**Table of outward shift of the neighbours and defect formation energy for sulfur vacancies**

Listed here are 10 sulfur vacancies with their outward shift of the neighbours and defect formation energy. The values come from calculations with PET-OMat-S, run in UPET 0.3.1.

```
crystal	crystal structure	defect	mean outward shift of neighbours (Å)	defect formation energy (eV)
SiGe3S8	C2	S vacancy (site 2 of 4), cell of 23 atoms	-0.380	1.837
Mn2AsPS6	–	S vacancy (next to 1 P), sheet, cell of 29 atoms	-0.358	0.956
ZnS	wurtzite	S vacancy, −0.5% biaxial strain in the (0001) plane, cell of 35 atoms	-0.215	1.928
Zn5CdS6	P3m1	S vacancy (site 1 of 6), cell of 35 atoms	-0.195	3.665
Cd4Hg2TeS5	Cm	S vacancy (site 3 of 5), cell of 23 atoms	-0.123	1.346
CdZnS2	P-4m2	S vacancy, cell of 31 atoms	-0.119	2.601
Zn3Cd2Se2S3	R3m	S vacancy (site 2 of 3), cell of 29 atoms	0.027	2.931
In2Cu2SeS3	C2	S vacancy (site 1 of 2), cell of 31 atoms	0.083	1.773
PbS	rock salt	S vacancy, cell of 53 atoms	0.112	2.216
SnSeS	I4_1md	S vacancy, cell of 23 atoms	0.127	1.215
```

In this set, the outward shift of the neighbours does not follow the defect formation energy in any recognizable way. The 3 crystals that contain selenium have a mean outward shift of the neighbours of 0.079 Å. The others average −0.183 Å.